# A table of crystals of space group I-42d that contain tellurium with their lattice parameter c, mean nearest-neighbour distance and band gap

In this exercise we examine 11 crystals of space group I-42d that contain tellurium. The table reports their lattice parameter c, mean nearest-neighbour distance and band gap, each calculated with PBEsol as implemented in GPAW.

| crystal | c (Å) | mean nearest-neighbour distance (Å) | band gap (eV) |
|---|---|---|---|
| MgCdTe2 | 12.926 | 2.789 | 1.505 |
| CuBTe2 | 10.656 | 2.341 | 1.052 |
| GaAuTe2 | 12.259 | 2.666 | 0.000 |
| GaAgTe2 | 12.141 | 2.662 | 0.281 |
| NaAlTe2 | 10.232 | 2.737 | 2.150 |
| AlAgTe2 | 12.112 | 2.659 | 1.085 |
| AlAuTe2 | 12.233 | 2.659 | 0.270 |
| KGaTe2 | 9.137 | 2.831 | 1.340 |
| LiInTe2 | 12.556 | 2.748 | 1.479 |
| SiTe2 | 9.826 | 2.523 | 0.714 |
| NaGaTe2 | 10.254 | 2.736 | 1.453 |

No consistent connection between the lattice parameter c and the mean nearest-neighbour distance can be discerned in these data. The largest lattice parameter c in the table belongs to MgCdTe2 (12.926 Å), the smallest to KGaTe2 (9.137 Å).

The band gaps obtained with PBEsol usually fall below the measured values.